This table contains 11 elemental crystals. Their Fermi velocity, Drude plasma energy and product of resistivity and mean free path were computed with PBEsol in SIESTA 5.4.2.

```
crystal	structure	mean Fermi velocity (×10⁵ m/s)	Drude plasma energy (eV)	resistivity × mean free path (×10⁻¹⁶ Ω m²)
V	bcc	4.096	8.377	3.4
Ta	bcc	6.195	9.127	4.1
Ti	fcc	3.553	6.034	5.3
Zr	fcc	5.135	6.885	5.7
Re	hcp	5.594	7.752	5.8
Sn	bcc	14.804	11.548	5.8
Sn	fcc	15.366	11.137	6.4
Pb	fcc	14.420	9.421	8.2
Au	fcc	13.769	9.018	8.4
Zr	hcp	3.351	4.142	12.7
Sr	bcc	3.437	2.557	33.5
```

Among the crystals listed, Sn (fcc) has the highest Fermi velocity, at 15.366 ×10⁵ m/s, and Zr (hcp) the lowest, at 3.351 ×10⁵ m/s. A general tendency is observed for the Fermi velocity and the Drude plasma energy to rise together. One departure is seen for Zr (fcc), whose Fermi velocity of 5.135 ×10⁵ m/s is higher than the 4.096 ×10⁵ m/s of V, while its Drude plasma energy of 6.885 eV is lower than the 8.377 eV of V.